The table lists the degree of spin polarisation near the Fermi level, mean nearest-neighbour distance and net spin moment per atom of 13 crystals that contain iron, all calculated with r2SCAN in the unnamed plane-wave code.

\begin{tabular}{lrrrr}
\hline
crystal & structure & degree of spin polarisation (\%) & mean nearest-neighbour distance (Å) & net moment per atom (μB) \\
\hline
Fe7Co & Cmmm & 59.9 & 2.46 & 2.5 \\
Fe3As & Cu3Au type & 19.2 & 2.62 & 2.1 \\
FePd & P4/mmm & 59.1 & 2.68 & 1.7 \\
Fe2Co3Pt3 & Fmmm & 52.3 & 2.62 & 1.7 \\
Fe2Co3Ni3 & P4mm & 55.4 & 2.48 & 1.6 \\
Fe2IrSn & F-43m & 35.0 & 2.66 & 1.4 \\
ZnFeCo2 & Heusler & 63.1 & 2.45 & 1.4 \\
TaFeRu2 & Heusler & 24.6 & 2.66 & 1.2 \\
Sr2Fe2Se2OF2 & I4/mmm & 100.0 & 2.38 & 0.9 \\
FePbO2 & Cmcm & 17.6 & 2.00 & 0.7 \\
Fe2SiGe & P2\_1 & 49.3 & 2.30 & 0.6 \\
KTi2FeO6 & P4/mmm & 99.8 & 2.05 & 0.5 \\
Ba2NbFeO6 & P4/mmm & 52.1 & 2.15 & 0.5 \\
\hline
\end{tabular}

Crystals with a larger mean nearest-neighbour distance tend to have a larger net spin moment per atom as well. One exception is Fe2IrSn, which has a larger mean nearest-neighbour distance than Fe7Co (2.66 Å against 2.46 Å) but a smaller net spin moment per atom (1.4 μB against 2.5 μB).

Among these crystals, FePbO2 has the smallest mean nearest-neighbour distance, 2.00 Å, and FePd the largest, 2.68 Å. Although the mean nearest-neighbour distance of Fe7Co (2.46 Å) is close to that of ZnFeCo2 (2.45 Å), their net spin moments per atom differ clearly: 2.5 μB against 1.4 μB.